### Crystals that contain lithium: calculated mean nearest-neighbour distance, density, longitudinal speed of sound and bulk modulus

The following table summarizes calculated mean nearest-neighbour distance, density, longitudinal speed of sound and bulk modulus for 8 crystals that contain lithium. The calculations employed PBE+D3 as implemented in SIESTA 5.4.2.

```
crystal          mean nearest-neighbour distance (Å)  density (g/cm³)  longitudinal speed of sound (km/s)  bulk modulus (GPa)
K3LiBr4 (Pm-3m)                               3.2165              2.8                                3.20                16.8
NaLi3I4 (Pm-3m)                               3.0455              4.1                                3.26                23.0
KLi3Br4 (Pm-3m)                               2.9341              3.1                                3.66                23.6
LiInTe2 (I-42d)                               2.7489              4.8                                3.24                32.3
LiGaTe2 (I-42d)                               2.6778              4.6                                3.49                35.0
LiBiO3 (R-3c)                                 1.9586              7.0                                4.96                99.6
Li4AsH (I4_1/a)                               1.9356              2.0                                5.00                32.4
Li4PH (I4_1/a)                                1.9319              1.2                                6.71                33.9
```

Among the crystals considered, Li4PH has the highest longitudinal speed of sound (6.71 km/s), while K3LiBr4 has the lowest (3.20 km/s). Crystals with a higher longitudinal speed of sound tend to have a smaller mean nearest-neighbour distance. This tendency is not without exceptions. Although NaLi3I4 has the higher longitudinal speed of sound (3.26 km/s against 3.24 km/s for LiInTe2), its mean nearest-neighbour distance of 3.0455 Å is larger than that of LiInTe2, 2.7489 Å.